### Crystals of three elements compared by volume per atom and maximum zone-centre phonon frequency without LO shift

The table lists volume per atom and maximum zone-centre phonon frequency without LO shift for 12 crystals of three elements, calculated with PBE in VASP 6.6.1.

| crystal | structure | volume per atom (Å³) | max. phonon at Γ, no LO shift (cm⁻¹) |
|---|---|---|---|
| BAsO4 | I-4 | 12.05 | 924.87 |
| Al4P3N | R3m | 18.13 | 668.22 |
| Zr3TiN4 | P4/mmm | 11.60 | 597.82 |
| HfTiS4 | Cmmm | 21.32 | 396.13 |
| Ru4SiGe3 | R3 | 14.31 | 395.44 |
| LiGa2Pd | Heusler | 14.84 | 332.19 |
| LiCuCl2 | P3m1 | 20.41 | 327.49 |
| Li2LaAl | Heusler | 21.29 | 322.60 |
| Mg6TeSe5 | P3m1 | 28.06 | 317.30 |
| K5NaTe3 | P-62m | 45.10 | 213.72 |
| In3NiAg | P3m1 | 20.74 | 191.03 |
| Cs3Br2Cl | P-6m2 | 48.24 | 119.82 |

A higher maximum zone-centre phonon frequency without LO shift generally goes with a smaller volume per atom here, though not in every case. An exception: HfTiS4 has a higher maximum zone-centre phonon frequency without LO shift than LiCuCl2 (396.13 cm⁻¹ against 327.49 cm⁻¹), yet its volume per atom is larger (21.32 Å³ against 20.41 Å³).